We calculated the density of states near the Fermi level, Fermi velocity and mean nearest-neighbour distance of 6 crystals of four elements with PBE, using SIESTA, and the results are collected in the table.

```
crystal           DOS within 0.2 eV of the Fermi level (states/eV per atom)  mean Fermi velocity (×10⁵ m/s)  mean nearest-neighbour distance (Å)
PtIrWMo (Pmm2)                                                          0.5                           5.043                               2.7501
NiPtIrRu (Pmmm)                                                         1.7                           2.814                               2.6812
TaCoNiIr (Pmmm)                                                         0.6                           2.755                               2.6320
NbCoNiIr (Pmmm)                                                         0.6                           2.857                               2.6318
NbAlCoRu (P4mm)                                                         0.7                           2.794                               2.6155
AlNiCuAg (F-43m)                                                        0.4                           8.172                               2.6119
```

In this set, the mean nearest-neighbour distance does not follow the density of states near the Fermi level in any recognisable way. No crystal in the table exceeds PtIrWMo in mean nearest-neighbour distance, which reaches 2.7501 Å there, and none falls below AlNiCuAg, at 2.6119 Å.